Outward shift of the neighbours and defect formation energy of point defects in crystals that contain germanium

This table holds calculated outward shift of the neighbours and defect formation energy of 11 point defects in crystals that contain germanium. Method: PBEsol, program: unnamed code.

<table>
<tr><th>crystal</th><th>crystal structure</th><th>defect</th><th>mean outward shift of neighbours (Å)</th><th>defect formation energy (eV)</th></tr>
<tr><td>Ge3N4</td><td>P31c</td><td>Ge vacancy (site 2 of 2), cell of 27 atoms</td><td>0.0</td><td>9.0</td></tr>
<tr><td>Zr3GeO8</td><td>I-42m</td><td>O vacancy (3-fold site), cell of 47 atoms</td><td>0.0</td><td>6.1</td></tr>
<tr><td>GeSnO4</td><td>P2/c</td><td>O vacancy (next to 1 Ge and 2 Sn), cell of 23 atoms</td><td>0.0</td><td>4.1</td></tr>
<tr><td>GeSn</td><td>zinc blende</td><td>Sn vacancy, cell of 31 atoms</td><td>-0.6</td><td>2.5</td></tr>
<tr><td>PdGe</td><td>Pnma</td><td>Ge-on-Pd antisite, cell of 32 atoms</td><td>0.1</td><td>1.4</td></tr>
<tr><td>Ge9Sn</td><td>R3m</td><td>Ge vacancy (site 3 of 9), cell of 29 atoms</td><td>-0.5</td><td>0.9</td></tr>
<tr><td>Pt8Si5Ge3</td><td>Cm</td><td>Pt-on-Ge antisite (site 2 of 3), cell of 32 atoms</td><td>0.0</td><td>0.7</td></tr>
<tr><td>Ge2TeS</td><td>Cm</td><td>Ge vacancy (site 2 of 2), −2% biaxial strain in the (100) plane, cell of 35 atoms</td><td>0.1</td><td>0.6</td></tr>
<tr><td>Ge3As4</td><td>P31c</td><td>As-on-Ge antisite (site 2 of 2), cell of 28 atoms</td><td>0.1</td><td>0.2</td></tr>
<tr><td>WSiGe</td><td>Amm2</td><td>Si-on-Ge antisite (next to 2 Ge, 3 Si and 5 W), cell of 24 atoms</td><td>0.0</td><td>-0.6</td></tr>
<tr><td>SiGeSn2O8</td><td>P2/m</td><td>Si-on-Ge antisite, cell of 48 atoms</td><td>-0.1</td><td>-2.6</td></tr>
</table>

The Ge vacancy in Ge3N4 has the highest defect formation energy in the table, 9.0 eV, and the Si-on-Ge antisite in SiGeSn2O8 the lowest, -2.6 eV. The outward shift of the neighbours does not follow the defect formation energy in any clear way here. Averaged over the 3 crystals that contain silicon, the defect formation energy is -0.8 eV. The remaining crystals average 3.1 eV.

Defect energies are for neutral defects, with atoms exchanged with the pure elements.